For this numerical experiment the maximum gap near the Fermi level and distance to the site's neighbours of 9 molybdenum-doped crystals were calculated with PBEsol, using the unnamed code, and the results are collected in the following table.

| crystal | crystal structure | defect | max. gap near the Fermi level (eV) | mean distance to neighbours (Å) |
|---|---|---|---|---|
| CdSiP2 | I-42d | Mo-doped, cell of 40 atoms | 0.535 | 2.335 |
| Mg2TaN3 | C2/m | Mo-doped, cell of 36 atoms | 0.831 | 2.089 |
| ZnTe | zinc blende | Mo-doped, cell of 32 atoms | 0.978 | 2.608 |
| ZrO2 | P2_1/c | Mo-doped, cell of 24 atoms | 2.007 | 2.098 |
| YTaO4 | P2/c | Mo-doped, cell of 24 atoms | 2.489 | 2.004 |
| ScTaO4 | P2/c | Mo-doped, cell of 24 atoms | 2.613 | 1.977 |
| Na3VO4 | I-42m | Mo-doped, cell of 32 atoms | 3.283 | 1.820 |
| HfW2O8 | P-3m1 | Mo-doped, cell of 33 atoms | 3.572 | 1.766 |
| LuAsO4 | I4_1/amd | Mo-doped, cell of 48 atoms | 3.610 | 1.819 |

Crystals with a larger distance to the site's neighbours tend to have a smaller maximum gap near the Fermi level, although the trend is not strict. Not all crystals follow the trend, as Mo-doped ZnTe and Mo-doped CdSiP2 show. The distance to the site's neighbours is larger for Mo-doped ZnTe (2.608 Å versus 2.335 Å), but the maximum gap near the Fermi level of Mo-doped ZnTe, 0.978 eV, is larger than that of Mo-doped CdSiP2, 0.535 eV. If only the 6 crystals that contain oxygen are considered, the average maximum gap near the Fermi level is 2.929 eV, whereas the other crystals give an average of 0.781 eV.